For 12 crystals that contain indium we have calculated the mean nearest-neighbour distance and formation energy with PET-MAD-S 1.6, using UPET, and the results are collected in the following table. The mean atomic mass needs no calculation of this kind, since the formula determines it.

```
crystal              mean atomic mass (u)  mean nearest-neighbour distance (Å)  formation energy (eV/atom)
ScGa2InN4 (P1)                         44                                 2.00                     −0.7833
Al5InN6 (C2/m)                         28                                 2.00                     −1.1266
InF3 (P321)                            43                                 2.07                     −2.7973
In4BAs2N3 (R3m)                        66                                 2.11                      0.2591
In3Tl5C6 (Pm)                         103                                 2.28                      1.2666
In2PN (P-4m2)                          69                                 2.30                     −0.1299
Y2InN3 (I4/mmm)                        56                                 2.35                     −1.3211
Ga3InP4 (P3m1)                         56                                 2.39                     −0.4479
Nb2InC (P6_3/mmc)                      78                                 2.40                     −0.5435
In3SbPN (P3m1)                         85                                 2.40                      0.0164
In8Sb3P5 (Pm)                          90                                 2.60                     −0.2689
Rb2InAgBr5Cl (I4mm)                    83                                 2.88                     −1.4703
```

Compare In3Tl5C6 and In2PN, whose mean nearest-neighbour distance values, 2.28 Å and 2.30 Å, nearly coincide. The mean atomic mass is 103 u for In3Tl5C6 and 69 u for In2PN, a clear difference. A larger mean nearest-neighbour distance mostly goes together with a higher mean atomic mass in this table, although some crystals depart from this. Exceptions exist, and Nb2InC and In3Tl5C6 provide one. Although Nb2InC has the larger mean nearest-neighbour distance of the two, 2.40 Å against 2.28 Å, its mean atomic mass of 78 u is lower than that of In3Tl5C6, 103 u.